## Density of states near the Fermi level, degree of spin polarisation near the Fermi level and maximum atomic spin moment across crystals that contain oxygen, as calculated

SIESTA calculations at the vdW-DF-C09 level supplied the density of states near the Fermi level, degree of spin polarisation near the Fermi level and maximum atomic spin moment of the 10 crystals that contain oxygen collected here. These calculations start from structures that had already been relaxed with PBE. No calculation is behind the mean atomic mass. The formula of each crystal determines it.

| crystal | structure | DOS within 0.2 eV of the Fermi level (states/eV per atom) | mean atomic mass (u) | degree of spin polarisation (%) | max. spin moment of an atom (μB) |
|---|---|---|---|---|---|
| TiFeO3 | R-3 | 0.45 | 30 | 100.0 | 3.591 |
| NbVO4 | Cmmm | 0.59 | 35 | 83.8 | 1.562 |
| Sr2RuSnO6 | I4/m | 0.45 | 49 | 99.0 | 1.349 |
| Ba2InReO6 | Fm-3m | 0.41 | 67 | 99.4 | 1.339 |
| NaLaVO4 | I4mm | 0.49 | 40 | 86.3 | 0.663 |
| Sr2VSbO6 | Pm | 0.18 | 44 | 72.3 | 0.655 |
| NbRuO4 | Cmmm | 0.64 | 43 | 39.0 | 0.640 |
| ZrTi2PbO6 | R32 | 0.54 | 49 | 41.9 | 0.590 |
| TiRu2BiO6 | R3 | 0.56 | 55 | 60.3 | 0.474 |
| LuScTi2O6 | P-3m1 | 0.45 | 41 | 52.1 | 0.461 |

At the top stands TiFeO3, whose maximum atomic spin moment of 3.591 μB is the largest in the table. At the other end lies LuScTi2O6, at 0.461 μB. Where the degree of spin polarisation near the Fermi level is higher, the maximum atomic spin moment is usually larger too. The rule does not hold for every pair. Ba2InReO6 has a higher degree of spin polarisation near the Fermi level than NbVO4 (99.4 % against 83.8 %), yet a smaller maximum atomic spin moment (1.339 μB against 1.562 μB). Compare TiFeO3 and Sr2RuSnO6: nearly equal in degree of spin polarisation near the Fermi level (100.0 % and 99.0 %), they differ clearly in maximum atomic spin moment (3.591 μB and 1.349 μB).